### Density of states near the Fermi level, work function and mean nearest-neighbour distance for a set of films that contain calcium

For 8 films that contain calcium I computed density of states near the Fermi level, work function and mean nearest-neighbour distance at the PBE level in VASP. The table gives the values.

```
crystal           crystal structure                    film  DOS within 0.2 eV of the Fermi level (states/eV per atom)  work function (eV)  mean nearest-neighbour distance (Å)
CaNi2Si2(100)                I4/mmm                   6.0 Å                                                       0.55               3.869                               2.4046
CaMnSi(100)                  P4/nmm                   7.9 Å                                                       0.58               3.264                               2.5448
CaMnBi2(100)                 P4/nmm                   6.8 Å                                                       0.65               3.672                               2.9827
CaLiMg2(11-20)                    –  7 Å, Li at the surface                                                       0.87               3.253                               3.2566
CaMg(11-20)                       –  7 Å, Ca at the surface                                                       0.98               2.626                               3.3131
Ca2Sc4Al3(11-20)                  –  7 Å, Ca at the surface                                                       1.07               3.197                               2.9021
Ca2Li(110)                        –  7 Å, Ca at the surface                                                       1.56               3.537                               2.9770
CaLa5(010)                     C2/m                   5.6 Å                                                       2.17               2.822                               3.5808
```

In most cases a larger mean nearest-neighbour distance goes along with a smaller work function. This does not hold for CaMnBi2(100) and CaMnSi(100). Although CaMnBi2(100) has the larger mean nearest-neighbour distance (2.9827 Å against 2.5448 Å), its work function of 3.672 eV is larger than that of CaMnSi(100), 3.264 eV. The largest value of work function in this set, 3.869 eV, is that of CaNi2Si2(100). The smallest, 2.626 eV, is that of CaMg(11-20).